# A table of density of states near the Fermi level and surface energy for films with (010) faces

Below are 16 films with (010) faces with their density of states near the Fermi level and surface energy, each calculated with PBE using VASP.

```
crystal,crystal structure,film,DOS within 0.2 eV of the Fermi level (states/eV per atom),surface energy (J/m²)
Ti5C2N3(010),Immm,8.5 Å,0.303,1.31
ZrHfWN3(010),Imm2,4.5 Å,0.310,1.12
BaPb(010),Cmcm,12.9 Å,0.370,0.23
ZrGa2(010),Cmmm,6.5 Å,0.379,1.16
WMoSi4(010),Cmmm,11.8 Å,0.414,2.41
NiPtGe2(010),Pmn2_1,16.7 Å,0.423,1.48
Ti5CN4(010),Immm,4.3 Å,0.473,1.40
CoNiGe2(010),Pmc2_1,5.9 Å,0.482,1.77
Hf3CoPd2Ge3(010),Amm2,11.8 Å,0.518,1.94
BaPd2BiSb(010),Pmm2,12.2 Å,0.557,0.57
ZrHfSi2(010),Pmc2_1,15.9 Å,0.587,2.28
W5Mo(010),Cmmm,13.5 Å,0.643,3.24
W2MoN3(010),Cm,4.3 Å,0.669,1.93
CoNiSiGe(010),Pmn2_1,10.6 Å,0.760,2.02
VPt2(010),Immm,9.5 Å,1.198,2.66
NiPtRu2(010),C2/m,4.0 Å,2.152,2.42
```

Of all the crystals listed, NiPtRu2(010) has the highest density of states near the Fermi level (2.152 states/eV per atom) and Ti5C2N3(010) the lowest (0.303 states/eV per atom). As a rule, the density of states near the Fermi level is higher where the surface energy is higher, with some exceptions. The trend does not hold for WMoSi4(010) and BaPd2BiSb(010). With 2.41 J/m² against 0.57 J/m², WMoSi4(010) has the higher surface energy, and still its density of states near the Fermi level, at 0.414 states/eV per atom, is lower than that of BaPd2BiSb(010), at 0.557 states/eV per atom. For WMoSi4(010) and NiPtRu2(010), the surface energy hardly differs (2.41 J/m² against 2.42 J/m²), whereas the density of states near the Fermi level does (0.414 states/eV per atom against 2.152 states/eV per atom). Averaged over the 3 crystals that contain platinum, the density of states near the Fermi level is 1.258 states/eV per atom. For the rest of the table it is 0.497 states/eV per atom.